## Data for point defects in crystals that contain carbon: calculated density of states near the Fermi level and substitution energy

Listed here are 16 point defects in crystals that contain carbon with their density of states near the Fermi level and substitution energy. These are calculated values, obtained with r2SCAN in VASP, not measurements.

| crystal | crystal structure | defect | DOS within 0.4 eV of the Fermi level (states/eV per atom) | substitution energy (eV) |
|---|---|---|---|---|
| SiSnC2 | R3m | Al-doped, cell of 28 atoms | 0.1 | -1.9 |
| Hf3TiC4 | Pm-3m | B-doped, cell of 32 atoms | 0.2 | 1.3 |
| Si4Ge2SnC3 | P3m1 | P-doped, cell of 30 atoms | 0.2 | 0.8 |
| TiC | rock salt | O-doped, cell of 32 atoms | 0.2 | -4.5 |
| Hf2TiCN2 | P3m1 | B-doped, cell of 24 atoms | 0.3 | 1.0 |
| HfTaNbC3 | I4mm | Mo-doped, cell of 30 atoms | 0.3 | 1.6 |
| Ti3AlC2 | P6_3/mmc | Hf-doped, cell of 48 atoms | 0.3 | 0.2 |
| NbMo3C2N2 | P3m1 | B-doped, cell of 32 atoms | 0.3 | 0.3 |
| Ta2NbC3 | P-3m1 | P-doped, cell of 24 atoms | 0.3 | 1.7 |
| Hf2SnC | P6_3/mmc | Al-doped, cell of 32 atoms | 0.3 | 0.0 |
| TaNbC2 | R-3m | Mn-doped, cell of 28 atoms | 0.3 | 2.0 |
| LaBC | I4mm | Ba-doped, cell of 24 atoms | 0.4 | 2.2 |
| Ti4AlAsC2 | P-6m2 | Si-doped, cell of 32 atoms | 0.5 | -0.3 |
| ZrHfC | Pmn2_1 | W-doped, cell of 24 atoms | 0.5 | 0.9 |
| Ti3WC2 | Ima2 | N-doped, cell of 24 atoms | 0.6 | -1.4 |
| Ti3AlC | Pm-3m | N-doped, cell of 35 atoms | 0.7 | -1.8 |

Sorting the table by the density of states near the Fermi level leaves the substitution energy without any clear pattern. Only neutral defects are included. Their energies are given for exchange of atoms with the pure elements.